We calculated the net spin moment per atom and maximum atomic orbital moment of 9 crystals that contain manganese. The method was PBEsol+SOC, and the program was VASP. The geometries used here come from an earlier relaxation with PBEsol.

```
crystal,net moment per atom (μB),max. orbital moment of an atom (μB)
MnTe (zinc blende),2.4,0.031
Mn4Co3Pd (P4/mmm),2.1,0.044
MnCo2Ge (Heusler),1.2,0.028
MnAl (P4/mmm),1.1,0.029
MnAl (CsCl type),0.9,0.037
MnZn2 (P4/mmm),0.9,0.013
La2MgMnO6 (R-3),0.3,0.020
MnFe (R-3m),0.1,0.004
MnN (I4/mmm),0.0,0.003
```

The maximum atomic orbital moment of Mn4Co3Pd is the largest in this set, at 0.044 μB. At the other end, MnN has a maximum atomic orbital moment of 0.003 μB. The maximum atomic orbital moment generally increases with the net spin moment per atom. This holds for most, though not necessarily all, of the crystals. An example against the trend is MnCo2Ge. Its net spin moment per atom of 1.2 μB exceeds the 0.9 μB of MnAl (CsCl type). Its maximum atomic orbital moment of 0.028 μB is nonetheless smaller than that of MnAl (CsCl type), which is 0.037 μB.